I calculated the volume per atom, minimum optical phonon frequency and maximum zone-centre phonon frequency without LO shift of 6 crystals of three elements with SevenNet-l3i5 in SevenNet, and the table below lists the results.

```
crystal    structure  volume per atom (Å³)  min. optical phonon at Γ (cm⁻¹)  max. phonon at Γ, no LO shift (cm⁻¹)
ScAlO3        I4/mcm                   9.6                           -293.7                                   857
Li5NbO5         C2/m                  10.1                            -40.5                                   697
Fe3Co3Pt2      P-4m2                  12.4                            -58.8                                   229
CrCoF4          Cmmm                  12.6                           -114.4                                   435
Si5Ge6Pb          C2                  23.3                             65.3                                   347
InAlSb2       Pmn2_1                  33.1                             30.4                                   262
```

The largest volume per atom here belongs to InAlSb2, at 33.1 Å³. At the other end is ScAlO3, with 9.6 Å³. Where the volume per atom is larger, the minimum optical phonon frequency tends to be higher too, with some exceptions. Compare CrCoF4 with Li5NbO5: the first has the larger volume per atom (12.6 Å³ against 10.1 Å³) and still the lower minimum optical phonon frequency (-114.4 cm⁻¹ against -40.5 cm⁻¹). A negative value in this table of phonon frequencies stands for an imaginary frequency. I take that to mean the structure is not stable in this form.